# Comparing density of states near the Fermi level, distance to the site's neighbours and change in volume per atom in point defects in crystals that contain phosphorus

Each row is one of 6 point defects in crystals that contain phosphorus, with its density of states near the Fermi level, distance to the site's neighbours and change in volume per atom as calculated with r2SCAN in the unnamed plane-wave code.

```json
[
  {"crystal": "Th4AsP3", "crystal structure": "Im-3m", "defect": "Ge-doped, cell of 32 atoms", "DOS within 0.4 eV of the Fermi level (states/eV per atom)": 0.66, "mean distance to neighbours (Å)": 3.090, "change in volume (%)": 0.15},
  {"crystal": "SnP", "crystal structure": "rock salt", "defect": "Sb-doped, cell of 32 atoms", "DOS within 0.4 eV of the Fermi level (states/eV per atom)": 0.31, "mean distance to neighbours (Å)": 2.783, "change in volume (%)": 0.28},
  {"crystal": "Sc7P3", "crystal structure": "P6_3mc", "defect": "Nb-doped, cell of 40 atoms", "DOS within 0.4 eV of the Fermi level (states/eV per atom)": 0.80, "mean distance to neighbours (Å)": 2.655, "change in volume (%)": -0.89},
  {"crystal": "Nb4P3C", "crystal structure": "P3m1", "defect": "5.56% S", "DOS within 0.4 eV of the Fermi level (states/eV per atom)": 0.45, "mean distance to neighbours (Å)": 2.652, "change in volume (%)": 0.30},
  {"crystal": "MoP2", "crystal structure": "Cmc2_1", "defect": "8.33% Ag", "DOS within 0.4 eV of the Fermi level (states/eV per atom)": 0.21, "mean distance to neighbours (Å)": 2.609, "change in volume (%)": 1.55},
  {"crystal": "SrCuP", "crystal structure": "P6_3/mmc", "defect": "Ge-doped, cell of 24 atoms", "DOS within 0.4 eV of the Fermi level (states/eV per atom)": 0.14, "mean distance to neighbours (Å)": 2.425, "change in volume (%)": 1.53}
]
```

Broadly, crystals with a larger change in volume per atom have a smaller distance to the site's neighbours, though not every pair follows this. One exception is Ge-doped Th4AsP3 against Nb-doped Sc7P3: Ge-doped Th4AsP3 has the larger change in volume per atom (0.15 % against -0.89 %), yet its distance to the site's neighbours is larger, 3.090 Å against 2.655 Å. If we look down the distance to the site's neighbours column, Ge-doped Th4AsP3 has the largest distance to the site's neighbours, 3.090 Å, while Ge-doped SrCuP has the smallest distance to the site's neighbours, 2.425 Å.